Calculations with HSEsol in the unnamed plane-wave code gave the ionisation energy, minimum direct gap and electron affinity of 6 films with (11-20) faces, which are listed in the table. All crystal structures came from an earlier relaxation with PBE.

| crystal | crystal structure | film | ionisation energy (eV) | minimum direct gap (eV) | electron affinity (eV) |
|---|---|---|---|---|---|
| CsKPtBr3Cl3(11-20) | R3m | 11.2 Å | 7.5 | 2.756 | 4.74 |
| AlGa2In2As5(11-20) | R3m | 6.3 Å | 5.5 | 1.194 | 4.53 |
| GaInAs2(11-20) | R3m | 6.3 Å | 5.4 | 1.264 | 4.45 |
| AlInCu2O4(11-20) | P-3m1 | 4.7 Å | 5.3 | 1.486 | 3.84 |
| CdHgTeSe(11-20) | P3m1 | 4.5 Å | 6.1 | 2.543 | 3.51 |
| Si3Sn(11-20) | R3m | 6.1 Å, H-capped | 5.2 | 2.028 | 3.20 |

The ionisation energy ranged from 5.2 eV for Si3Sn(11-20) to 7.5 eV for CsKPtBr3Cl3(11-20). A higher ionisation energy tended to go with a larger electron affinity in this table.

Not every pair followed it. CdHgTeSe(11-20) had a higher ionisation energy than GaInAs2(11-20) (6.1 eV against 5.4 eV), but an electron affinity of 3.51 eV, which was smaller than the 4.45 eV of GaInAs2(11-20). The mean ionisation energy was 5.4 eV for the 3 crystals that contain indium and 6.3 eV for the rest.